For 9 crystals of space group P2 that contain oxygen, the table gives the mean nearest-neighbour distance, lattice parameter b and formation energy as obtained from SevenNet-l3i5+D3(BJ) calculations carried out with SevenNet 0.13.0.

```
crystal	mean nearest-neighbour distance (Å)	b (Å)	formation energy (eV/atom)
LaYTa2O8	2.001	5.60	-3.29
YScTa2O8	1.974	5.70	-3.25
LaScTa2O8	1.986	5.73	-3.22
HfSiO4	1.717	5.52	-3.04
ZrSiO4	1.726	5.54	-2.94
ZrHfTiSnO8	2.010	5.60	-2.89
TiSiO4	1.682	5.23	-2.87
ZrSn3O8	2.055	5.77	-2.14
SnSiO4	1.726	5.17	-2.09
```

Of the crystals listed, ZrSn3O8 has the largest mean nearest-neighbour distance, 2.055 Å, and TiSiO4 the smallest, 1.682 Å. Crystals with a larger mean nearest-neighbour distance tend to have a larger lattice parameter b as well, although the trend is not without exceptions. ZrHfTiSnO8 and LaScTa2O8 go against this trend. ZrHfTiSnO8 has the larger mean nearest-neighbour distance of the two (2.010 Å against 1.986 Å), yet its lattice parameter b, 5.60 Å, is smaller than that of LaScTa2O8, 5.73 Å. The series TiSiO4 1.682 Å, ZrSiO4 1.726 Å, HfSiO4 1.717 Å replaces a single element by the next one down its group, yet the mean nearest-neighbour distance does not move steadily up or down. Calculations of this kind cannot tell us whether all of these crystals can actually be made, and some of them exist only on paper.